The table lists the change in volume per atom and distance to the site's neighbours of 9 point defects in crystals that contain selenium, calculated with LDA in SIESTA.

| crystal | crystal structure | defect | change in volume (%) | mean distance to neighbours (Å) |
|---|---|---|---|---|
| NbWSe4 | P-6m2 | V-doped, cell of 24 atoms | -0.338 | 2.499 |
| TiSnSe2S2 | P3m1 | 12.5% P | -1.335 | 2.568 |
| Mo4Te7Se | Pm | 25% Al | 3.432 | 2.743 |
| Sc2GeSb2Se7 | P-3m1 | 4.76% I | 0.880 | 3.168 |
| Hg8Te7Se | Pmm2 | 6.25% Al | -0.274 | 2.672 |
| InSe | R3m | 7.14% Au | -0.891 | 2.589 |
| MoSe2 | P6_3/mmc | 25% Au | 2.887 | 2.783 |
| Sn3Te2Se | P-3m1 | Cl-doped, cell of 24 atoms | 0.861 | 3.037 |
| SnSeS | P3m1 | 25% P, +0.75% biaxial strain in the (0001) plane | -6.445 | 2.603 |

A larger distance to the site's neighbours generally goes with a larger change in volume per atom. Compare SnSeS with 25% P with V-doped NbWSe4: the distance to the site's neighbours is 2.603 Å and 2.499 Å, so SnSeS with 25% P has the larger distance to the site's neighbours. The change in volume per atom of SnSeS with 25% P (-6.445 %) is nevertheless smaller than that of V-doped NbWSe4 (-0.338 %). Another counterexample: the distance to the site's neighbours is larger for Sc2GeSb2Se7 with 4.76% I (3.168 Å) than for Mo4Te7Se with 25% Al (2.743 Å), whereas the change in volume per atom is smaller for Sc2GeSb2Se7 with 4.76% I (0.880 %) than for Mo4Te7Se with 25% Al (3.432 %).